We now look at 8 crystals of four elements. Their mean nearest-neighbour distances, as given below, come from PBEsol calculations carried out in VASP. The mean atomic mass is simply worked out from the formula, so it is not a result of the calculations.

| crystal | mean atomic mass (u) | mean nearest-neighbour distance (Å) |
|---|---|---|
| Ca3MnReO7 (I4mm) | 39 | 2.011 |
| LuY5Ta2O14 (C2/m) | 55 | 2.079 |
| BaSrPb2O6 (P4/mmm) | 74 | 2.304 |
| Fe4Co2NiPt (Amm2) | 74 | 2.422 |
| CaCu2SnSe4 (I-4) | 75 | 2.481 |
| AlGaIn2Se6 (Cm) | 80 | 2.520 |
| VMo3Si4Ge4 (Imm2) | 62 | 2.602 |
| Hf3VSi4Ge4 (C222) | 82 | 2.604 |

- There is a general tendency for the mean nearest-neighbour distance to be larger in crystals whose mean atomic mass is higher.
- Compare CaCu2SnSe4 with VMo3Si4Ge4. Although the mean atomic mass of CaCu2SnSe4 (75 u) is higher than that of VMo3Si4Ge4 (62 u), the mean nearest-neighbour distance of CaCu2SnSe4 (2.481 Å) is smaller than that of VMo3Si4Ge4 (2.602 Å).
- Among these crystals, Hf3VSi4Ge4 has the largest mean nearest-neighbour distance, at 2.604 Å, and Ca3MnReO7 the smallest mean nearest-neighbour distance, at 2.011 Å.

Whether every one of these crystals can be made is not something these calculations can answer. Some exist only as calculated structures.